The effective electron mass and mean nearest-neighbour distance of 19 crystals that contain zinc have been calculated with r2SCAN, using VASP 6.6.1. The results are collected in the following table. It should be kept in mind that the mean atomic mass is given by the formula alone.

| crystal | mean atomic mass (u) | electron mass (mₑ) | mean nearest-neighbour distance (Å) |
|---|---|---|---|
| MgZnSn2O6 (R3) | 42.3 | 0.27 | 2.02 |
| Zn3Cd3Te5S (P3m1) | 100.3 | 0.13 | 2.64 |
| Zn2TeS (P-4m2) | 72.6 | 0.17 | 2.45 |
| Zn2CdSe3 (P3m1) | 80.0 | 0.12 | 2.48 |
| CaZn2CdO4 (P3m1) | 43.4 | 0.28 | 2.05 |
| Mg2ZnCdSe4 (Cm) | 67.8 | 0.16 | 2.52 |
| ZnCdTe2 (Cm) | 108.2 | 0.10 | 2.70 |
| MgZnCd2Se4 (R3m) | 78.8 | 0.13 | 2.55 |
| MgZn3O4 (Pmm2) | 35.6 | 0.25 | 1.97 |
| Mg3Zn2Be3S8 (C2/m) | 30.4 | 0.61 | 2.25 |
| ZnGe3O7 (C2) | 35.9 | 0.28 | 1.78 |
| Zn3CdHgS5 (R3m) | 66.9 | 0.16 | 2.39 |
| Mg5ZnO6 (P31m) | 23.6 | 0.35 | 1.97 |
| Zn6Al3GaO12 (Cm) | 33.4 | 0.29 | 1.93 |
| Hf2Zn2GeO8 (C2/m) | 53.0 | 0.40 | 1.96 |
| ZnCd2HgSe4 (P3m1) | 100.8 | 0.06 | 2.59 |
| Zn2CdTe3 (C222_1) | 104.3 | 0.10 | 2.68 |
| ZnIn2Te4 (I-42m) | 115.1 | 0.13 | 2.71 |
| Zn2BeSeS2 (P3m1) | 47.1 | 0.21 | 2.24 |

Crystals with a higher mean atomic mass tend to have a smaller effective electron mass. An exception is found in Hf2Zn2GeO8 and MgZn3O4: the mean atomic mass of Hf2Zn2GeO8 is higher (53.0 u against 35.6 u), yet its effective electron mass is larger (0.40 mₑ against 0.25 mₑ). The effective electron mass ranges from 0.06 mₑ for ZnCd2HgSe4 to 0.61 mₑ for Mg3Zn2Be3S8. The mean effective electron mass is 0.14 mₑ for the 9 crystals that contain cadmium and 0.30 mₑ for all others.